Crystals of space group P-3m1 compared by volume per atom and density

Below are the volume per atom and density of 10 crystals of space group P-3m1. The values are results of rVV10 calculations carried out with the unnamed plane-wave code.

```
crystal,volume per atom (Å³),density (g/cm³)
Bi4SeS,31.447,8.3
Sb4SeS,29.045,5.7
Hf2TeS3,25.372,6.3
As4SeS,22.706,5.0
Zr3SiS8,22.026,3.5
VSnS4,20.909,3.9
ZrVS4,20.526,3.6
HfVS4,20.399,4.9
ZrSi3S8,19.879,3.0
TiVS4,18.720,3.4
```

Bi4SeS has the largest volume per atom (31.447 Å³) and TiVS4 the smallest (18.720 Å³). For most crystals in the table, a larger volume per atom corresponds to a higher density. The trend is broken by Zr3SiS8 and HfVS4. With 22.026 Å³, Zr3SiS8 has a larger volume per atom than HfVS4 with 20.399 Å³, but the density of Zr3SiS8 (3.5 g/cm³) is lower than that of HfVS4 (4.9 g/cm³). For a crystal, density = (mean atomic mass) / (volume per atom). Using u for the mass and Å³ for the volume, the factor 1.6605 converts the result to g/cm³. For As4SeS 22.706 Å³, Sb4SeS 29.045 Å³, Bi4SeS 31.447 Å³, where only one element changes down its group, the volume per atom becomes larger at every step. The mean volume per atom is 27.733 Å³ for the 3 crystals that contain selenium and 21.119 Å³ for all other crystals in the table.